For 7 crystals of three elements, the minimum direct gaps shown below come from calculations with HSE06, run in VASP 6.6.1. The structures themselves come from an earlier relaxation with PBE+D3(BJ). No calculation was needed for the mean atomic mass, which the formula determines.

```
crystal   structure  minimum direct gap (eV)  mean atomic mass (u)
MoAsF           R3m                    2.167                    63
WMoS4            Cm                    2.188                    68
CuBiS2         Pnma                    1.567                    84
SiSn3Se8      P-3m1                    1.351                    85
W2SeS3           Cm                    2.130                    90
Mo2TeSe3       P3m1                    1.571                    93
MoTe4Br         P-1                    1.247                   114
```

WMoS4 tops the list for minimum direct gap with 2.188 eV, while MoTe4Br comes last with 1.247 eV. Where the minimum direct gap is larger, the mean atomic mass is mostly lower. Not every pair fits. With a minimum direct gap of 2.130 eV, W2SeS3 is ahead of CuBiS2 at 1.567 eV, but its mean atomic mass of 90 u is higher than the 84 u of CuBiS2. In minimum direct gap, MoAsF and W2SeS3 hardly differ (2.167 eV and 2.130 eV), yet the mean atomic mass of MoAsF is 63 u while that of W2SeS3 is 90 u.